## Crystals that contain sulfur compared by electronic permittivity and entropy at 298 K

Tabulated are calculated electronic permittivity and entropy at 298 K (PBEsol, VASP) for 9 crystals that contain sulfur.

```
crystal              electronic relative permittivity  entropy at 298 K (J/(K·mol of atoms))
Rb2S (antifluorite)                               3.3                                     47
Sr2TeS (P4/mmm)                                   5.6                                     42
K7NaS4 (P-43m)                                    3.2                                     39
ZnS (zinc blende)                                 6.1                                     29
Al2CdS4 (I-4)                                     5.3                                     27
MgS (rock salt)                                   5.5                                     25
Be2SeS (P-4m2)                                    5.8                                     18
CaSO4 (Cmcm)                                      2.7                                     18
BeS (zinc blende)                                 5.4                                     15
```

Electronic permittivity and entropy at 298 K show no clear relation in this table. Sr2TeS and MgS match closely in electronic permittivity, at 5.6 and 5.5, yet their entropies at 298 K are 42 J/(K·mol of atoms) and 25 J/(K·mol of atoms).